## Crystals that contain arsenic: Debye temperature, estimated Vickers hardness and mean nearest-neighbour distance

Here we have 8 crystals that contain arsenic, and for each one the table lists the Debye temperature, estimated Vickers hardness and mean nearest-neighbour distance, which we calculated with PBEsol in the unnamed code.

```
crystal            elastic Debye temperature (K)  estimated Vickers hardness (GPa)  mean nearest-neighbour distance (Å)
AlGa5As3N3 (Pm)                           402.01                                 8                                2.113
AlInBAs3 (Cm)                             359.21                                 7                                2.241
Ga6Sb2AsP3 (Pm)                           336.77                                 6                                2.414
Ga3InAs2P2 (Pm)                           338.22                                 6                                2.397
AlGaSbAs (Pmm2)                           302.16                                 5                                2.524
AlGaIn2As4 (Cm)                           285.94                                 5                                2.496
Al3InSbAs3 (Cm)                           307.06                                 5                                2.500
GaIn5SbAs5 (P3m1)                         232.90                                 4                                2.610
```

Now compare mean nearest-neighbour distance with estimated Vickers hardness: crystals with a larger mean nearest-neighbour distance mostly have a lower estimated Vickers hardness. For the estimated Vickers hardness, the 4 crystals that contain antimony give a mean of 5 GPa, and all the others a mean of 6 GPa.